Sheets that contain arsenic: calculated minimum direct gap, mean nearest-neighbour distance, energy above the bulk and layer spacing

The minimum direct gap, mean nearest-neighbour distance, energy above the bulk and layer spacing shown here for 16 sheets that contain arsenic were not measured but calculated, with PBE+D3(BJ) as implemented in GPAW.

```
crystal,form,minimum direct gap (eV),mean nearest-neighbour distance (Å),energy above the bulk (J/m²),layer spacing (Å)
SbAsI6,2 layers,2.042,2.90,0.2,6.764
PtAsBr,2 layers,1.267,2.55,0.5,6.019
Si3Ge3As2P4,2 layers,1.177,2.33,0.4,6.483
MoAsF,2 layers,0.942,2.31,0.5,6.075
TiAsCl,2 layers,0.815,2.51,0.4,5.960
SbAsTe2S,2 layers,0.700,2.82,0.5,9.517
As4Se3S3,3 layers,0.631,2.44,0.5,6.503
ScVAs2Br2,2 layers,0.538,2.51,0.4,6.146
NbAlAs2Br2,2 layers,0.518,2.53,0.4,6.256
SbAsTe2Se,3 layers,0.499,2.88,0.5,9.626
SbAsTeSe2,2 layers,0.481,2.77,0.5,9.384
ZrAsBr,3 layers,0.458,2.69,0.5,6.236
LuVAs2Cl2,2 layers,0.450,2.45,0.4,6.251
Bi2SbAsTe5Se,2 layers,0.407,2.94,0.5,9.894
AsPTeSe2,2 layers,0.359,2.51,0.5,6.653
Sb4AsTe4Br,2 layers,0.327,2.91,0.4,10.016
```

A tendency was apparent for the layer spacing to be larger in crystals whose mean nearest-neighbour distance was larger. A comparison of PtAsBr and Si3Ge3As2P4 gave a contrary result: PtAsBr had a larger mean nearest-neighbour distance (2.55 Å, against 2.33 Å for Si3Ge3As2P4), but its layer spacing was smaller (6.019 Å, against 6.483 Å). A mean layer spacing of 9.200 Å was found for the 6 crystals that contain antimony, and one of 6.258 Å for the rest. For SbAsI6 and SbAsTe2Se, the mean nearest-neighbour distance nearly coincided (2.90 Å against 2.88 Å), but the layer spacing did not (6.764 Å against 9.626 Å).